Crystals of space group P3m1 that contain sulfur: minimum direct gaps

Calculations with LDA in ABINIT 10.8.3 gave the minimum direct gaps of 7 crystals of space group P3m1 that contain sulfur, which are collected in this table. The geometries used here came from an earlier relaxation with PBEsol. No calculation was needed for the mean atomic mass, which followed from the formula.

| crystal | minimum direct gap (eV) | mean atomic mass (u) |
|---|---|---|
| Cd2SeS | 0.5 | 84.0 |
| Pb2SeS | 1.0 | 131.4 |
| Zn3Se2S | 1.2 | 64.4 |
| Zn2SeS | 1.3 | 60.4 |
| MgZnSeS | 1.5 | 50.2 |
| Mg3Se2S | 2.4 | 43.8 |
| Mg2SeS | 2.6 | 39.9 |

In most cases, a higher mean atomic mass went with a smaller minimum direct gap. One counterexample was Pb2SeS, whose mean atomic mass of 131.4 u was higher than that of Cd2SeS, at 84.0 u. Its minimum direct gap, 1.0 eV, was nevertheless larger than the 0.5 eV found for Cd2SeS. No crystal in the table had a minimum direct gap above that of Mg2SeS, which was 2.6 eV, or below that of Cd2SeS, which was 0.5 eV.